## Computed minimum direct gap and mean nearest-neighbour distance of crystals of three elements

Here we turn to 11 crystals of three elements. Their minimum direct gap and mean nearest-neighbour distance, as listed in the table, come from calculations with PBEsol performed in Quantum ESPRESSO 7.5.

| crystal | minimum direct gap (eV) | mean nearest-neighbour distance (Å) |
|---|---|---|
| Li6MgBr8 (Fm-3m) | 4.681 | 2.685 |
| CaSeO4 (P6_222) | 3.844 | 1.770 |
| K3VO4 (I-42m) | 3.834 | 2.057 |
| Na5Br4F (I4/mmm) | 3.386 | 2.646 |
| HfTiO4 (C2) | 2.839 | 1.933 |
| TaSbO5 (Amm2) | 1.934 | 1.930 |
| Mg4CdO5 (I-4m2) | 1.793 | 2.001 |
| SiSn3C4 (P-43m) | 1.720 | 2.017 |
| InAgO2 (P6_3/mmc) | 1.011 | 2.091 |
| GaIn2P3 (I-4m2) | 0.747 | 2.458 |
| Ga3P2N (Imm2) | 0.293 | 2.097 |

No crystal in the table exceeds Li6MgBr8 in mean nearest-neighbour distance (2.685 Å), and none falls below CaSeO4 (1.770 Å). No clear relation between minimum direct gap and mean nearest-neighbour distance emerges from this table.